Calculated ionisation energy and band gap across films with (11-20) faces

Calculations with vdW-DF-C09 in SIESTA 5.4.2 supply the ionisation energy and band gap of the 10 films with (11-20) faces gathered in the following table. Prior to the calculations, PBE was used to relax the crystal structures.

```
crystal            crystal structure    film  ionisation energy (eV)  band gap (eV)
CrAuO2(11-20)                   R-3m   9.1 Å                     4.4           0.20
Al2AsP(11-20)                   P3m1   9.9 Å                     5.5           1.69
ScGaN2(11-20)                   P3m1   5.1 Å                     4.3           1.48
GeSnTeSe(11-20)                  R3m  10.6 Å                     4.7           0.60
MgZnCdO3(11-20)                 P3m1   5.0 Å                     5.3           1.48
AlInSbAs(11-20)                 P3m1  10.9 Å                     4.9           0.83
Li4CuAgSb2(11-20)                R3m  11.5 Å                     3.5           0.16
AlWN2(11-20)                    P3m1   6.0 Å                     3.9           0.34
TiSiC2(11-20)                   P3m1   6.4 Å                     4.1           0.80
Al2Ga3As5(11-20)                 R3m   8.1 Å                     5.1           1.15
```

As a rule, the band gap tends to be larger where the ionisation energy is higher. For AlInSbAs(11-20), the ionisation energy of 4.9 eV exceeds the 4.3 eV of ScGaN2(11-20), yet its band gap is smaller, 0.83 eV against 1.48 eV, contrary to the trend. The band gap ranges from 0.16 eV for Li4CuAgSb2(11-20) to 1.69 eV for Al2AsP(11-20).